Surface energy and work function computed for a set of films with (010) faces

Listed below are 8 films with (010) faces with their surface energy and work function, all calculated with PBE using GPAW.

```
crystal          crystal structure    film  surface energy (J/m²)  work function (eV)
PtSi(010)                     Pnma   5.4 Å                   1.40               4.782
FeSb2(010)                    Pnnm  16.3 Å                   0.93               4.714
TiMoP2(010)                   Imm2   9.9 Å                   2.42               4.598
TiGe2(010)                    Fddd  10.8 Å                   1.29               4.540
Ga(010)                       Cmce  15.5 Å                   0.82               4.497
Zr3Ru2WSi3(010)               Amm2   5.9 Å                   2.47               3.907
In2Cu(010)                    C2/m   3.5 Å                   0.52               3.861
Zr2HfCN2(010)                 Imm2   4.6 Å                   1.60               2.490
```

Among these crystals, the surface energy is highest for Zr3Ru2WSi3(010) (2.47 J/m²) and lowest for In2Cu(010) (0.52 J/m²). The work function and the surface energy appear unrelated across these crystals. Although Zr3Ru2WSi3(010) and In2Cu(010) are close in work function (3.907 eV against 3.861 eV), their surface energies are 2.47 J/m² and 0.52 J/m².